The table lists 11 point defects in crystals that contain sulfur together with their change in volume per atom and distance to the site's neighbours, as calculated with PBE+D3(BJ) in VASP.

```
crystal     crystal structure                      defect  change in volume (%)  mean distance to neighbours (Å)
HfSnS4                   C2/m                    16.7% Al                 -2.68                           2.4534
NbMo3S8                  Imm2                     12.5% N                 -1.44                           1.9994
WMoSe2S2                   Pm                       25% N                 -1.26                           1.9997
W3MoSe3S5                  Cm  As-doped, cell of 24 atoms                 -0.92                           2.5425
Mo2SeS3                 P-3m1   P-doped, cell of 36 atoms                 -0.61                           2.4082
Sn2Se3S                 P-3m1                    16.7% Cl                  0.43                           2.8455
SnSeS                    P3m1                      25% Sb                  0.53                           2.7565
Al2SeS                    R3m  Br-doped, cell of 32 atoms                  1.03                           2.6841
HfSeS                    P3m1                    11.1% Bi                  1.08                           3.0248
HfSn4S10                P-3m1                      10% Sb                  2.46                           3.0541
Mo4Te2SeS5               P3m1                      25% Bi                  8.39                           2.7097
```

The distance to the site's neighbours ranges from 1.9994 Å for NbMo3S8 with 12.5% N up to 3.0541 Å for HfSn4S10 with 10% Sb. As a rough rule here, the larger the change in volume per atom, the larger the distance to the site's neighbours.

WMoSe2S2 with 25% N and HfSnS4 with 16.7% Al go against this. The change in volume per atom of WMoSe2S2 with 25% N is larger (-1.26 % versus -2.68 %), but its distance to the site's neighbours, 1.9997 Å, is smaller than the 2.4534 Å of HfSnS4 with 16.7% Al. If we take only the 5 crystals that contain molybdenum, their mean distance to the site's neighbours is 2.3319 Å, while the rest of the table averages 2.8031 Å.